For 11 crystals of space group Pm-3m, the table lists volume per atom and density. These are calculated values, obtained with revPBE in GPAW 26.7.0. The mean atomic mass isn't a calculated result, of course: it follows directly from the formula.

```
crystal  volume per atom (Å³)  density (g/cm³)  mean atomic mass (u)
Y3PbC                  24.118             6.69                  97.2
Hf4CN3                 12.120            13.15                  96.0
Y3InC                  24.173             5.41                  78.7
Ge                     20.230             5.96                  72.6
Y3GaC                  23.323             4.96                  69.7
Zr4CN3                 12.407             7.01                  52.4
MgNi3Si                15.503             4.89                  45.7
MgNi3C                 11.345             6.22                  42.5
MgNi3B                 11.782             5.95                  42.2
ZrTi3N4                10.469             5.77                  36.4
Ti4CN3                  9.866             5.17                  30.7
```

If you compare two crystals, the one with the larger volume per atom usually has the higher mean atomic mass as well. Take Y3GaC and Hf4CN3, which do not fit: the volume per atom of Y3GaC is larger (23.323 Å³, against 12.120 Å³ for Hf4CN3), whilst its mean atomic mass is lower (69.7 u, against 96.0 u). The volume per atom is largest for Y3InC, at 24.173 Å³, and smallest for Ti4CN3, at 9.866 Å³.